## Electron affinity, ionisation energy and minimum direct gap for films that contain tellurium

For 10 films that contain tellurium, the electron affinity, ionisation energy and minimum direct gap were calculated in VASP 6.6.1 at the PBE level and are listed in the table. Structures come from an earlier relaxation with PBEsol.

| crystal | crystal structure | film | electron affinity (eV) | ionisation energy (eV) | minimum direct gap (eV) |
|---|---|---|---|---|---|
| RbAuTe(001) | Pmma | 7.2 Å | 2.35 | 3.61 | 1.3 |
| KAgTe(100) | P4/nmm | 14.2 Å | 2.62 | 3.51 | 0.9 |
| SnTe(001) | rock salt | 6.3 Å | 3.27 | 3.79 | 0.5 |
| Bi2TeO2(101) | I4/mmm | 3.8 Å | 3.58 | 4.57 | 1.4 |
| LiAuTe4(010) | P2/c | 13.1 Å | 3.66 | 4.17 | 0.8 |
| ScGe2SbTe5(010) | Cm | 11.9 Å | 3.86 | 4.67 | 0.8 |
| Pb6Te3Se2S(010) | C2/m | 13.2 Å | 3.92 | 4.65 | 0.8 |
| BaHfTe3(100) | Pnma | 16.1 Å | 4.37 | 5.11 | 0.7 |
| Hg2TeS(11-20) | R3m | 6.6 Å | 4.39 | 5.18 | 0.8 |
| CdHgTeS(11-20) | – | 9 Å, S at the surface | 4.80 | 5.40 | 0.6 |

Sorting by electron affinity roughly sorts by ionisation energy too: a larger electron affinity mostly goes with a higher ionisation energy. Compare KAgTe(100) and RbAuTe(001): the electron affinity of KAgTe(100) is larger (2.62 eV against 2.35 eV), while its ionisation energy of 3.51 eV is lower than the 3.61 eV of RbAuTe(001).